**Films that contain arsenic compared by electron affinity, minimum direct gap and ionisation energy**

Calculated values only: electron affinity, minimum direct gap and ionisation energy of 7 films that contain arsenic, obtained with the unnamed code at the r2SCAN+rVV10 level. All calculations start from structures relaxed with r2SCAN.

| crystal | crystal structure | film | electron affinity (eV) | minimum direct gap (eV) | ionisation energy (eV) |
|---|---|---|---|---|---|
| Ga2In3As5(11-20) | R3m | 8.4 Å | 3.915 | 1.287 | 5.2 |
| In5Sb2AsP2(11-20) | R3m | 8.7 Å | 3.933 | 1.157 | 5.1 |
| Al2Ga2AsP3(010) | Cm | 7.9 Å | 4.185 | 1.853 | 5.7 |
| Al2In3As5(11-20) | R3m | 6.3 Å | 4.639 | 0.903 | 5.4 |
| Al2GaIn2As5(11-20) | R3m | 6.2 Å | 4.705 | 0.851 | 5.4 |
| CdPbAsP(010) | Cc | 12.9 Å | 4.741 | 0.393 | 5.1 |
| FeAsSe(100) | P2_1/c | 10.7 Å | 4.847 | 0.359 | 5.1 |

Crystals with a larger electron affinity mostly have a smaller minimum direct gap, though not in every case. Compare Al2Ga2AsP3(010) with Ga2In3As5(11-20). The electron affinity of Al2Ga2AsP3(010) is 4.185 eV, that of Ga2In3As5(11-20) 3.915 eV, and yet the minimum direct gap of Al2Ga2AsP3(010) (1.853 eV) is larger than that of Ga2In3As5(11-20) (1.287 eV). Of all entries, Al2Ga2AsP3(010) has the largest minimum direct gap (1.853 eV) and FeAsSe(100) the smallest (0.359 eV). Mean minimum direct gap: 1.330 eV for the 3 crystals that contain gallium, 0.703 eV for all others.